**Calculated density of states near the Fermi level and work function of films with (010) faces**

To get a feel for how such data can be read, we start from a table of 12 films with (010) faces. Their density of states near the Fermi level and work function were calculated with r2SCAN in the unnamed plane-wave code. For these calculations we started from crystal structures that had been relaxed with PBEsol.

| crystal | crystal structure | film | DOS within 0.2 eV of the Fermi level (states/eV per atom) | work function (eV) |
|---|---|---|---|---|
| Ni2AsP(010) | C2/m | 5.2 Å | 0.617 | 5.00 |
| Co2SbAs(010) | Cm | 11.0 Å | 0.628 | 5.00 |
| Si2Ge3Pb(010) | Imm2 | 6.1 Å | 0.249 | 4.97 |
| NiPdSi(010) | Amm2 | 22.5 Å | 0.282 | 4.89 |
| Ni4SiGe(010) | Pmn2_1 | 5.0 Å | 0.734 | 4.76 |
| CuAg2Sn(010) | P2_1/m | 9.1 Å | 0.251 | 4.49 |
| TaNbAl6(010) | C2/m | 7.7 Å | 0.518 | 4.39 |
| Mn2Fe3Co5Ni5(010) | – | 9 Å, Mn at the surface | 0.854 | 4.37 |
| NbSn2(010) | Fddd | 7.4 Å | 0.630 | 4.12 |
| FeNiB(010) | Ima2 | 7.5 Å | 0.486 | 3.80 |
| VCrAs2(010) | Pmc2_1 | 12.3 Å | 0.646 | 3.34 |
| Sr2LiGe3(010) | Pnnm | 5.9 Å | 0.164 | 2.38 |

For these crystals, the density of states near the Fermi level varies without any clear link to the work function.